Calculated band gaps of crystals that contain zinc

The entries in the table are the band gaps of 11 crystals that contain zinc, computed with LDA in CP2K. These calculations start from structures relaxed with r2SCAN, not with the method used for the properties themselves. The mean atomic mass in the table is not a result of the calculations but follows directly from the chemical formula. The band gaps from LDA are, as a rule, smaller than measured band gaps.

<table>
<tr><th>crystal</th><th>structure</th><th>band gap (eV)</th><th>mean atomic mass (u)</th></tr>
<tr><td>ZnCu2GeTe2Se2</td><td>P1</td><td>0.000</td><td>84.78</td></tr>
<tr><td>ZnGeO3</td><td>R-3</td><td>2.358</td><td>37.20</td></tr>
<tr><td>Mg2ZnCdSe4</td><td>P4/mmm</td><td>0.000</td><td>67.79</td></tr>
<tr><td>ZnMoN2</td><td>P6_3/mmc</td><td>0.232</td><td>47.34</td></tr>
<tr><td>ZnCdO2</td><td>R-3m</td><td>0.000</td><td>52.45</td></tr>
<tr><td>Zn2AlInO5</td><td>P6_3/mmc</td><td>1.548</td><td>39.17</td></tr>
<tr><td>ZnAs</td><td>Pbca</td><td>0.178</td><td>70.15</td></tr>
<tr><td>MgZn4S3O2</td><td>Imm2</td><td>0.630</td><td>41.40</td></tr>
<tr><td>ZnCu2GeSe4</td><td>I-4</td><td>0.000</td><td>72.62</td></tr>
<tr><td>RbZnCO3F</td><td>P-6m2</td><td>0.780</td><td>32.84</td></tr>
<tr><td>La3Zn2Tl</td><td>P-3m1</td><td>0.000</td><td>125.31</td></tr>
</table>

On the whole, the mean atomic mass is lower where the band gap is larger. ZnAs and ZnCdO2 show that the rule can fail. The band gap is larger for ZnAs (0.178 eV) than for ZnCdO2 (0.000 eV), whereas the mean atomic mass is higher for ZnAs (70.15 u) than for ZnCdO2 (52.45 u). The mean band gap is 1.063 eV for the 5 crystals that contain oxygen and 0.068 eV for all other crystals in the table.